The table below gives the volume per atom and density of 15 crystals that contain germanium, calculated with PBEsol in VASP. Of the quantities tabulated, only the mean atomic mass is obtained from the formula rather than calculated.

\begin{tabular}{lrrrr}
\hline
crystal & structure & volume per atom (Å³) & mean atomic mass (u) & density (g/cm³) \\
\hline
Si3Ge & P3m1 & 20.62 & 39.2 & 3.158 \\
NiGe & NiAs type & 13.61 & 65.7 & 8.011 \\
GaGe3 & Cu3Au type & 18.47 & 71.9 & 6.464 \\
Si7Ge9 & P1 & 21.47 & 53.1 & 4.110 \\
FeGe2 & I4/mcm & 13.72 & 67.0 & 8.114 \\
SiGe & P6\_3/mmc & 20.64 & 50.4 & 4.051 \\
Ge15Sn & F-43m & 23.53 & 75.5 & 5.329 \\
LaRhGe3 & I4mm & 19.39 & 91.9 & 7.874 \\
AuGe & CsCl type & 17.89 & 134.8 & 12.509 \\
Mg2GeSe3 & P-3m1 & 20.92 & 59.7 & 4.738 \\
K3Ge & Fm-3m & 37.57 & 47.5 & 2.099 \\
Fe2Ge & P6/mmm & 12.27 & 61.4 & 8.315 \\
Ge2Sb2Te5 & R-3m & 29.54 & 114.1 & 6.414 \\
SiGe3 & R-3m & 22.02 & 61.5 & 4.637 \\
Zr3Ge & Fm-3m & 19.61 & 86.6 & 7.331 \\
\hline
\end{tabular}

The largest volume per atom in the table belongs to K3Ge (37.57 Å³). The smallest volume per atom belongs to Fe2Ge (12.27 Å³). The volume per atom and the density broadly move in opposite directions: entries whose volume per atom is larger mostly have a density that is lower. Ge2Sb2Te5 and Si3Ge illustrate an exception: the volume per atom of Ge2Sb2Te5 (29.54 Å³) is larger than that of Si3Ge (20.62 Å³), but the density of Ge2Sb2Te5 (6.414 g/cm³) is higher than that of Si3Ge (3.158 g/cm³). Ge2Sb2Te5 takes up more volume per atom than Si3Ge, yet its atoms weigh 114.1 u on average against 39.2 u. This heavier mean mass accounts for its greater density. The comparison of Ge15Sn with SiGe gives a further counter-example. The volume per atom of Ge15Sn is larger (23.53 Å³ versus 20.64 Å³), yet its density is higher, at 5.329 g/cm³ as opposed to 4.051 g/cm³. The denser crystal is Ge15Sn, even though its volume per atom is larger than that of SiGe. This is because its atoms are heavier on average (75.5 u, compared with 50.4 u).